**Crystals that contain germanium: Fermi velocity and density of states near the Fermi level**

We calculated the Fermi velocity and density of states near the Fermi level of 10 crystals that contain germanium with MS2, using GPAW. The results are shown in the table below. These calculations did not relax the structures themselves. The structures had already been relaxed with PBEsol. Unlike the other columns, the mean atomic mass needs no calculation of this kind. We can work it out from the formula alone.

| crystal | mean atomic mass (u) | mean Fermi velocity (×10⁵ m/s) | DOS within 0.2 eV of the Fermi level (states/eV per atom) |
|---|---|---|---|
| GeSb (rock salt) | 97.2 | 14.7 | 0.483 |
| SiGe (I-4m2) | 50.4 | 13.5 | 0.349 |
| LiCu2Ge (Heusler) | 51.7 | 11.0 | 0.227 |
| GeSn2Sb (Cm) | 108.0 | 9.6 | 0.442 |
| AuGe2 (fluorite) | 114.1 | 8.8 | 0.506 |
| LiPd2Ge (Heusler) | 73.1 | 7.2 | 0.445 |
| GeSn2C (Cm) | 80.5 | 6.3 | 0.435 |
| TaGe (NiAs type) | 126.8 | 5.4 | 0.477 |
| Si2GeC (P3m1) | 35.2 | 5.2 | 0.213 |
| WSiGe (I4mm) | 94.9 | 5.0 | 0.153 |

- The density of states near the Fermi level and the mean atomic mass tend to go together here. In most cases, a crystal whose density of states near the Fermi level is higher also has a mean atomic mass that is higher, although there can be exceptions.
- One exception is given by SiGe and WSiGe, with values of density of states near the Fermi level of 0.349 states/eV per atom and 0.153 states/eV per atom and values of mean atomic mass of 50.4 u and 94.9 u. Here the crystal with the higher density of states near the Fermi level, SiGe, has the lower mean atomic mass.
- The density of states near the Fermi level spans a range from 0.153 states/eV per atom for WSiGe up to 0.506 states/eV per atom for AuGe2. These are the lowest and highest values in the table.